Crystals that contain lead and their calculated bulk modulus, Poisson's ratio, maximum zone-centre phonon frequency without LO shift and volume per atom

The table below contains 6 crystals that contain lead, together with their bulk modulus, Poisson's ratio, maximum zone-centre phonon frequency without LO shift and volume per atom as calculated in VASP 6.6.1 with rev-vdW-DF2.

| crystal | structure | bulk modulus (GPa) | Poisson's ratio | max. phonon at Γ, no LO shift (cm⁻¹) | volume per atom (Å³) |
|---|---|---|---|---|---|
| ZrPbBr6 | P312 | 10.53 | 0.3197 | 209.30 | 34.595 |
| TiPbBr6 | P312 | 11.31 | 0.3284 | 232.84 | 32.762 |
| SnPbBr4 | R-3m | 15.68 | 0.3053 | 156.55 | 34.724 |
| PbO | Pmn2_1 | 24.15 | 0.3695 | 408.79 | 19.076 |
| GePbO2 | P4mm | 42.28 | 0.2993 | 428.80 | 16.508 |
| PbSe | rock salt | 49.74 | 0.2648 | 47.95 | 29.353 |

The volume per atom ranges from 16.508 Å³ for GePbO2 to 34.724 Å³ for SnPbBr4. In most cases, the crystals with a larger volume per atom are those with a lower maximum zone-centre phonon frequency without LO shift. The tendency does not hold for every pair. For ZrPbBr6, the volume per atom is larger than for PbSe (34.595 Å³ and 29.353 Å³), but the maximum zone-centre phonon frequency without LO shift is higher (209.30 cm⁻¹ and 47.95 cm⁻¹).